## Crystals of four elements: calculated band gaps

Below are band gaps of 12 crystals of four elements. They come from PBEsol calculations run in GPAW 26.7.0 with local orbitals. The geometries used here were relaxed with r2SCAN first. The mean atomic mass comes directly from the formula, not from the calculations.

\begin{tabular}{lrrr}
\hline
crystal & structure & mean atomic mass (u) & band gap (eV) \\
\hline
Cd2Hg2Te3Se & P3m1 & 136.0 & 0.00 \\
ZnCu2PbTe4 & Aem2 & 113.8 & 0.00 \\
Ga2In2Te3Se & Pmm2 & 103.9 & 0.00 \\
ZnCu2GeTe4 & Aem2 & 96.9 & 0.00 \\
GeAs2Te2S2 & Cm & 77.4 & 0.19 \\
ZnCu2PbS4 & I-4 & 66.0 & 0.00 \\
MgSc4ZnSe8 & F-43m & 64.4 & 0.39 \\
Be2SiSnAs4 & I-4 & 58.1 & 0.65 \\
Ba2YNbO6 & Fm-3m & 55.2 & 2.80 \\
CaAg2SiS4 & I222 & 51.5 & 0.37 \\
KAs4ClO6 & P6/mmm & 39.2 & 3.10 \\
Ti2SiSnO8 & Imm2 & 30.9 & 1.43 \\
\hline
\end{tabular}

- Averaged over the 3 crystals that contain oxygen, the band gap is 2.44 eV. The remaining crystals give 0.18 eV.
- Where the band gap is larger, the mean atomic mass is usually lower.
- The tendency does not hold for Be2SiSnAs4 and CaAg2SiS4. Be2SiSnAs4 has a larger band gap (0.65 eV vs. 0.37 eV). Its mean atomic mass is nonetheless higher (58.1 u vs. 51.5 u).